**Calculated shear moduli of crystals of three elements**

In this example, 8 crystals of three elements are compared. Their shear moduli were calculated with optB88-vdW, using SIESTA 5.4.2. The mean atomic mass is not calculated in the same way as the other columns. It is obtained from the formula alone.

| crystal | structure | shear modulus (GPa) | mean atomic mass (u) |
|---|---|---|---|
| Mg3ZnO4 | Cmmm | 106.9 | 25.3 |
| ZnCd3O4 | Pm-3m | 60.2 | 58.3 |
| Y2PN | P4/mmm | 82.1 | 55.7 |
| HfSeS | P-3m1 | 24.6 | 96.5 |
| Zn4TeSe3 | R3m | 21.6 | 78.3 |
| ReTcO6 | P4/mmm | 120.5 | 47.4 |
| Y4PTe3 | Pm-3m | 34.0 | 96.2 |
| Zn4Se3S | Pm-3m | 41.4 | 66.3 |

As a rule, crystals with a higher mean atomic mass are seen to have a lower shear modulus, although there are exceptions. Not all crystals follow the trend, as HfSeS and Zn4TeSe3 show. The mean atomic mass is higher for HfSeS (96.5 u versus 78.3 u), but the shear modulus of HfSeS, 24.6 GPa, is higher than that of Zn4TeSe3, 21.6 GPa.

The shear modulus ranges from 21.6 GPa for Zn4TeSe3 to 120.5 GPa for ReTcO6. For the 3 crystals that contain oxygen, the shear modulus averages 95.9 GPa. The remaining crystals average 40.7 GPa.